Volume per atom, Young's modulus and bulk modulus across crystals that contain indium

The table lists volume per atom, Young's modulus and bulk modulus for 12 crystals that contain indium, calculated at the PET-OMat-S level with UPET 0.3.1. The mean atomic mass is not a calculated result but follows from the formula.

| crystal | structure | volume per atom (Å³) | Young's modulus (GPa) | mean atomic mass (u) | bulk modulus (GPa) |
|---|---|---|---|---|---|
| In2CoNiBi2 | R3m | 22.076 | 71 | 127.5 | 69.3 |
| In4NiAg6Au | Cm | 18.770 | 50 | 113.5 | 78.2 |
| YMgInAu | F-43m | 22.369 | 50 | 106.3 | 65.5 |
| In4SbAs3 | Amm2 | 31.370 | 57 | 100.7 | 44.5 |
| In4Sb2PN | R3m | 28.305 | 23 | 93.5 | 44.7 |
| Al4GaInSb6 | P3m1 | 31.180 | 64 | 85.3 | 45.0 |
| Al3In3Ni2 | P2/m | 18.073 | 55 | 67.8 | 64.2 |
| YIn7N8 | P4/mmm | 13.326 | 233 | 62.8 | 155.6 |
| Al2GaIn2P5 | Cm | 22.904 | 102 | 50.8 | 70.8 |
| Sc2InN3 | P-3m1 | 12.024 | 273 | 41.1 | 179.5 |
| Sc4InN5 | Immm | 11.827 | 314 | 36.5 | 186.8 |
| Sc7InN8 | C2/m | 11.711 | 328 | 33.8 | 188.9 |

Where the bulk modulus is higher, the volume per atom is usually smaller. Counter to this, the volume per atom of Al2GaIn2P5 (22.904 Å³) is larger than that of Al3In3Ni2 (18.073 Å³), although Al2GaIn2P5 has the higher bulk modulus (70.8 GPa against 64.2 GPa). The bulk modulus ranges from 44.5 GPa for In4SbAs3 to 188.9 GPa for Sc7InN8.